The table lists the electron affinity, ionisation energy and band gap of 16 films with (001) faces, all calculated with PBEsol in CP2K 2026.2. The crystal structures had been relaxed with r2SCAN before these calculations.

| crystal | crystal structure | film | electron affinity (eV) | ionisation energy (eV) | band gap (eV) |
|---|---|---|---|---|---|
| SrZrO3(001) | Pnma | 5.8 Å | 2.0 | 5.3 | 3.38 |
| HfO2(001) | P4_2/mnm | 4.8 Å | 2.1 | 4.8 | 2.69 |
| Li4PH(001) | I4_1/a | 15.1 Å | 2.1 | 3.4 | 1.29 |
| ZnSi2SnO6(001) | C2/c | 10.2 Å | 3.2 | 6.0 | 2.82 |
| SiO2(001) | C2/c | 3.4 Å | 3.7 | 8.4 | 4.78 |
| YNbO4(001) | P2/c | 7.9 Å | 3.8 | 7.3 | 3.57 |
| Si3Ge2(001) | C2/m | 16.1 Å, H-capped | 3.8 | 4.7 | 0.89 |
| BiPO4(001) | Cmcm | 3.6 Å | 3.9 | 7.0 | 3.11 |
| OsS2(001) | Pa-3 | 8.4 Å | 4.1 | 4.7 | 0.57 |
| CaMoO4(001) | I4_1/a | 8.5 Å | 4.3 | 7.6 | 3.32 |
| RuS2(001) | Pa-3 | 5.6 Å | 4.3 | 5.1 | 0.77 |
| LuAgSe2(001) | P2_12_12_1 | 20.1 Å | 4.5 | 5.7 | 1.21 |
| HfTe2(001) | Fd-3m | 5.6 Å | 4.6 | 5.1 | 0.46 |
| SiGeO4(001) | P-42_1m | 16.7 Å | 5.4 | 6.4 | 0.99 |
| AuO(001) | C2/c | 5.1 Å | 6.0 | 6.2 | 0.20 |
| NbNiO4(001) | P2/c | 9.9 Å | 7.0 | 7.2 | 0.26 |

In general, the electron affinity is smaller where the band gap is larger, though not in every case. The tendency does not hold for YNbO4(001) and HfO2(001). The band gap of YNbO4(001) is larger (3.57 eV against 2.69 eV), but its electron affinity is larger (3.8 eV against 2.1 eV). A mean band gap of 2.51 eV holds for the 10 crystals that contain oxygen, against 0.86 eV for the rest. The largest band gap belongs to SiO2(001) (4.78 eV), the smallest band gap to AuO(001) (0.20 eV).